A look at Fermi velocity and density of states near the Fermi level in crystals that contain tin

What follows are the calculated Fermi velocity and density of states near the Fermi level of 10 crystals that contain tin. The method was PBE, and the program was PySCF 2.15.1. Before these calculations, the structures had already been relaxed with PBEsol. The mean atomic mass comes from the formula alone, not from the calculations.

| crystal | mean atomic mass (u) | mean Fermi velocity (×10⁵ m/s) | DOS within 0.2 eV of the Fermi level (states/eV per atom) |
|---|---|---|---|
| AgAu2Sn (P-6m2) | 155.1 | 8.167 | 0.49 |
| PtSn2 (fluorite) | 144.2 | 8.787 | 0.34 |
| CuAu2Sn (P-6m2) | 144.0 | 9.563 | 0.34 |
| AlAu2Sn (P-6m2) | 134.9 | 11.454 | 0.27 |
| Ti2HgSn (Pmmm) | 103.8 | 2.897 | 0.79 |
| CuSn (NiAs type) | 91.1 | 11.627 | 0.33 |
| CdSnAsP (R3m) | 84.3 | 3.710 | 0.23 |
| SiSn (R-3m) | 73.4 | 4.364 | 0.22 |
| SnC (rock salt) | 65.4 | 6.363 | 0.43 |
| Si2Sn (I4/mmm) | 58.3 | 12.731 | 0.45 |

At the top of the density of states near the Fermi level scale sits Ti2HgSn, with 0.79 states/eV per atom. At the bottom sits SiSn, with 0.22 states/eV per atom. Knowing the mean atomic mass of a crystal here says little about its density of states near the Fermi level.